Formation energy and mean nearest-neighbour distance across crystals of space group Cm

What follows are the calculated formation energy and mean nearest-neighbour distance of 9 crystals of space group Cm. The method was PET-MAD-S 1.6+D3(BJ), and the program was UPET. The mean atomic mass needs no simulation. Each formula determines it.

```
crystal      formation energy (eV/atom)  mean nearest-neighbour distance (Å)  mean atomic mass (u)
InB5PN5                          -0.947                                 1.54                 22.49
Al2B3P5                          -0.369                                 2.04                 24.13
CaCu2SiSeS3                      -1.014                                 2.26                 46.30
Al3SbAsP                         -0.473                                 2.43                 51.43
Cd2SbPS6                         -0.483                                 2.29                 56.99
GaAlAs2                          -0.518                                 2.44                 61.64
Zn4TeSeS2                        -0.849                                 2.38                 66.53
PtSn3Se2S6                       -0.540                                 2.52                 75.13
BiSb3Te3S3                       -0.216                                 2.66                105.32
```

At the top of the mean nearest-neighbour distance scale sits BiSb3Te3S3, with 2.66 Å. At the bottom sits InB5PN5, with 1.54 Å. As a rule, the mean nearest-neighbour distance is larger where the mean atomic mass is higher. The tendency does not hold for Cd2SbPS6 and Al3SbAsP. Of the two, Cd2SbPS6 has the higher mean atomic mass, at 56.99 u compared with 51.43 u. But its mean nearest-neighbour distance of 2.29 Å is smaller than the 2.43 Å of Al3SbAsP.